Below are the transverse speed of sound and longitudinal speed of sound of 9 crystals of two elements. They were calculated with LAMMPS 22 Jul 2025, using EAM.

| crystal | transverse speed of sound (km/s) | longitudinal speed of sound (km/s) |
|---|---|---|
| Co3Cu5 (P-6m2) | 1.5 | 4.408 |
| TiW6 (C2/m) | 2.8 | 5.080 |
| AuPt7 (Fm-3m) | 1.6 | 3.984 |
| TiAg3 (Imm2) | 1.9 | 4.163 |
| AuPt (WC type) | 1.3 | 3.578 |
| CoCu3 (Cu3Au type) | 2.5 | 4.785 |
| Ti3Mo (Fm-3m) | 3.0 | 5.901 |
| CuAg (WC type) | 1.9 | 4.064 |
| Ta7Ag (Im-3m) | 2.0 | 4.003 |

The highest longitudinal speed of sound was found for Ti3Mo, at 5.901 km/s. The lowest longitudinal speed of sound belonged to AuPt, at 3.578 km/s. A higher transverse speed of sound generally went together with a higher longitudinal speed of sound. Ta7Ag was an exception when compared with Co3Cu5. Its transverse speed of sound was higher, 2.0 km/s against 1.5 km/s, and yet its longitudinal speed of sound was lower, 4.003 km/s against 4.408 km/s. Averaged over the 3 crystals that contain titanium, the longitudinal speed of sound was 5.048 km/s. For the remaining crystals the mean was 4.137 km/s.